**Table of work function and density of states near the Fermi level: films that contain copper**

Using CP2K 2026.2 at the LDA level, I obtained the work function and density of states near the Fermi level of 17 films that contain copper, as listed below. I took the crystal structures from earlier relaxations with r2SCAN.

| crystal | crystal structure | film | work function (eV) | DOS within 0.2 eV of the Fermi level (states/eV per atom) |
|---|---|---|---|---|
| Ca2CuO3(100) | Immm | 8.1 Å | 3.37 | 0.23 |
| Al3CuAg(11-20) | P3m1 | 6.3 Å | 4.67 | 0.28 |
| Cu2Ag(10-10) | P-3m1 | 11.7 Å | 4.92 | 0.29 |
| Al3Cu3Ag(11-20) | R3m | 6.9 Å | 4.39 | 0.38 |
| YCu2Si2(100) | I4/mmm | 3.9 Å | 4.30 | 0.38 |
| AlCu3(100) | Pmmn | 6.3 Å | 5.04 | 0.42 |
| AlCu(100) | C2/m | 7.6 Å | 4.71 | 0.43 |
| Cu2SnTe3(100) | Imm2 | 6.5 Å | 5.00 | 0.43 |
| NiCu6(100) | C2/m | 4.1 Å | 5.08 | 0.48 |
| Al2Cu(101) | I4/mcm | 3.8 Å | 4.64 | 0.50 |
| NiCuSb2(11-20) | P-3m1 | 4.0 Å | 4.42 | 0.54 |
| CuAsS(001) | Pnma | 8.0 Å | 4.95 | 0.54 |
| Cu3SbTe4(100) | I-42m | 15.1 Å | 5.09 | 0.55 |
| Ni2Cu7(10-10) | P-31m | 11.2 Å | 4.84 | 0.66 |
| ScCu2IN2(11-20) | P-6m2 | 6.5 Å | 4.83 | 0.68 |
| ScInCu(11-20) | P6_3/mmc | 4.5 Å | 4.38 | 1.22 |
| Zr2Cu(001) | I4/mmm | 11.0 Å | 4.28 | 1.64 |

Among these crystals, the work function of Cu3SbTe4(100) is largest, at 5.09 eV, while that of Ca2CuO3(100) is smallest, at 3.37 eV. I looked for a connection between the density of states near the Fermi level and the work function but see none that is clear.